All values in the table are calculated. They cover the effective hole mass, minimum direct gap and effective electron mass of 10 crystals of three elements and come from rMGGAC runs in VASP 6.6.1. The crystal structures had been relaxed beforehand with r2SCAN.

```
crystal           hole mass (mₑ)  minimum direct gap (eV)  electron mass (mₑ)
Be4Te3O (P-43m)            0.380                      0.4               0.407
CsZnSb (P-6m2)             0.205                      1.6               0.770
SrSbH (R3m)                0.291                      2.0               0.359
SrAsH (R3m)                0.342                      2.3               0.386
Be4Se3O (P-43m)            0.507                      2.6               0.407
YAgSe2 (P3m1)              0.835                      2.8               0.870
YAgS2 (P3m1)               1.083                      3.1               0.948
SrMgTe2 (R-3m)             0.400                      3.5               0.390
Mg3ZnSe4 (P-43m)           0.567                      3.5               0.238
SrWO4 (I4_1/a)             2.557                      5.0               3.316
```

Crystals with a larger minimum direct gap tend to have a larger effective hole mass as well. Compare SrMgTe2 and YAgSe2: 3.5 eV against 2.8 eV for the minimum direct gap, but 0.400 mₑ against 0.835 mₑ for the effective hole mass, so the effective hole mass of SrMgTe2 is smaller despite its larger minimum direct gap. The tendency also fails for SrSbH and Be4Te3O, where SrSbH has the larger minimum direct gap, at 2.0 eV against 0.4 eV, while its effective hole mass of 0.291 mₑ is smaller than the 0.380 mₑ of Be4Te3O. The minimum direct gap ranges from 0.4 eV for Be4Te3O to 5.0 eV for SrWO4.